# Films with (001) faces, calculated electron affinity, mean nearest-neighbour distance and band gap

The table below lists the electron affinity, mean nearest-neighbour distance and band gap of 8 films with (001) faces, all calculated with LDA in GPAW.

<table>
<tr><th>crystal</th><th>crystal structure</th><th>film</th><th>electron affinity (eV)</th><th>mean nearest-neighbour distance (Å)</th><th>band gap (eV)</th></tr>
<tr><td>BaCO3(001)</td><td>Pnma</td><td>17.8 Å</td><td>0.734</td><td>1.559</td><td>3.7</td></tr>
<tr><td>MgSiO3(001)</td><td>Pnma</td><td>9.5 Å</td><td>3.398</td><td>1.804</td><td>3.6</td></tr>
<tr><td>MgZnO2(001)</td><td>–</td><td>8 Å, Zn at the surface</td><td>3.778</td><td>2.081</td><td>1.5</td></tr>
<tr><td>BaSrSnO4(001)</td><td>–</td><td>13 Å, Sr at the surface</td><td>2.035</td><td>2.202</td><td>2.9</td></tr>
<tr><td>PdPtSe2S2(001)</td><td>P2_1/c</td><td>5.6 Å</td><td>4.545</td><td>2.254</td><td>0.8</td></tr>
<tr><td>LiBr(001)</td><td>rock salt</td><td>13.5 Å</td><td>1.788</td><td>2.614</td><td>4.9</td></tr>
<tr><td>RbF(001)</td><td>–</td><td>11 Å, Rb at the surface</td><td>0.918</td><td>2.697</td><td>5.1</td></tr>
<tr><td>SrS(001)</td><td>rock salt</td><td>11.8 Å</td><td>2.497</td><td>2.925</td><td>2.2</td></tr>
</table>

On the whole, crystals with a larger electron affinity have a smaller band gap. The tendency is not without exceptions. MgSiO3(001) goes against this: its electron affinity is larger than that of BaSrSnO4(001) (3.398 eV against 2.035 eV), yet its band gap is larger (3.6 eV against 2.9 eV). For band gap, the extremes are RbF(001) at 5.1 eV and PdPtSe2S2(001) at 0.8 eV, the former being the largest and the latter the smallest in the set.